This table covers 10 crystals of space group R3m. Its columns give the effective hole mass and band gap. The numbers come from r2SCAN calculations run in the unnamed plane-wave code. The structures used here were not relaxed with the same method. They were relaxed beforehand with PBEsol.

```
crystal	hole mass (mₑ)	band gap (eV)
Ga4InAs5	0.118	0.46
SiGe	0.145	0.67
Zn5Te3S2	0.280	0.81
Cu4PbP10	0.391	0.52
Zn3Hg2S5	0.393	0.75
Si2C3	0.601	0.54
MgMnSeS	0.607	1.03
ZrHf2N4	0.635	1.13
Mg4CdS5	0.651	2.90
YAl2Ga2N5	0.675	1.12
```

Which crystal has the largest effective hole mass? The answer is YAl2Ga2N5, with 0.675 mₑ. The smallest effective hole mass is found for Ga4InAs5, with 0.118 mₑ. There is a tendency in the table. Crystals with a larger effective hole mass generally show a larger band gap. It holds for most crystals, but not necessarily for all. Be careful with this trend. For Si2C3, the effective hole mass is 0.601 mₑ and the band gap is 0.54 eV. For Zn5Te3S2, the effective hole mass is 0.280 mₑ and the band gap is 0.81 eV. Here the larger effective hole mass comes with a band gap that is smaller.